### Calculated maximum atomic spin moments for crystals that contain iron

This brief covers 12 crystals that contain iron. The maximum atomic spin moments in the table come from my LAK calculations in VASP. The geometries come from an earlier relaxation with PBEsol. Unlike the other columns, the mean atomic mass follows from the formula alone.

```
crystal	mean atomic mass (u)	max. spin moment of an atom (μB)
FeTe (NiAs type)	91.7	2.44
LiFe6Si2Ge2 (R3m)	49.4	2.53
Fe3Co3Ni2 (P2/m)	57.7	2.92
FeBiSe3 (R3m)	100.3	2.98
FeIr2MoB2 (Pmn2_1)	93.0	2.99
BaFe2S4 (P6_322)	53.9	3.38
Cr3Fe2Se8 (R3m)	69.2	3.45
Mn2Fe2CoNiPt2 (Pm)	91.2	3.60
MnFePt2 (Pmmm)	125.2	3.91
MnFeTe2 (P-3m1)	91.5	3.94
Sc2FeBiO6 (Cm)	45.1	4.03
ScFeBi2O6 (R3)	61.5	4.13
```

The maximum atomic spin moment does not follow the mean atomic mass in any clear way here. ScFeBi2O6 has the largest maximum atomic spin moment here (4.13 μB), while FeTe has the smallest (2.44 μB). Mean maximum atomic spin moment: 3.82 μB for the 3 crystals that contain manganese, 3.21 μB for all others.